The elastic constant C12, maximum zone-centre phonon frequency without LO shift, shear modulus and elastic constant C13 of 11 crystals that contain sodium were computed with PET-MAD-S 1.6. UPET was used for all runs, and the table shows the results.

```
crystal,structure,C12 (GPa),"max. phonon at Γ, no LO shift (cm⁻¹)",shear modulus (GPa),C13 (GPa)
NaAgBrCl,R3m,26,176.20,11.55,27.91
Na3Li3P2,P3m1,40,361.15,8.99,4.28
Na2LiBr2Cl,P3m1,20,298.98,12.38,17.50
Na3LiI4,R-3m,12,252.52,11.34,12.39
Na2TiMoO6,P4/mmm,81,847.75,102.58,69.13
Na2TiCrO6,P4/mmm,101,743.10,101.11,79.40
Na3Li3As2,P3m1,35,338.36,6.49,3.53
Na4LiBr5,I4/mmm,17,242.07,14.15,11.02
NaAlTe2,I-42d,21,329.73,7.95,22.03
NaBiSeS,R3m,24,225.15,24.45,23.25
NaLaTeSe,R3m,21,163.23,20.09,17.02
```

The shear modulus is highest for Na2TiMoO6 (102.58 GPa) and lowest for Na3Li3As2 (6.49 GPa). In general, a higher shear modulus goes with a higher elastic constant C13.

Na4LiBr5 and NaAlTe2 break the tendency. With 14.15 GPa, Na4LiBr5 has a higher shear modulus than NaAlTe2, which has 7.95 GPa. Yet the elastic constant C13 of Na4LiBr5, 11.02 GPa, is lower than that of NaAlTe2, 22.03 GPa. The 5 crystals that contain lithium have a mean shear modulus of 10.67 GPa. The others have a mean of 44.62 GPa.